## Table of longitudinal speed of sound, Poisson's ratio, transverse speed of sound and net spin moment per atom, crystals that contain platinum

The table lists longitudinal speed of sound, Poisson's ratio, transverse speed of sound and net spin moment per atom for 7 crystals that contain platinum. All values were calculated with LDA in the unnamed plane-wave code.

```
crystal	structure	longitudinal speed of sound (km/s)	Poisson's ratio	transverse speed of sound (km/s)	net moment per atom (μB)
Mn4Co3Pt	P4/mmm	5.525	0.323	2.826	2.04
FeNiPt2	P4/mmm	5.037	0.314	2.623	1.12
Cr2Pd3Pt3	Fmmm	5.184	0.310	2.721	0.62
CoNiPt4	P4/mmm	4.760	0.329	2.405	0.61
Cr2Pd5Pt	I4/mmm	5.409	0.312	2.825	0.61
CoNiPt4	P4/nmm	4.719	0.333	2.360	0.60
VPt3	Cu3Au type	5.015	0.306	2.653	0.31
```

A larger net spin moment per atom mostly goes with a higher longitudinal speed of sound. Compare FeNiPt2 and Cr2Pd5Pt. For FeNiPt2, the net spin moment per atom is 1.12 μB, for Cr2Pd5Pt it is 0.61 μB. So the net spin moment per atom of FeNiPt2 is larger. But the longitudinal speed of sound of FeNiPt2, 5.037 km/s, is lower than that of Cr2Pd5Pt, 5.409 km/s.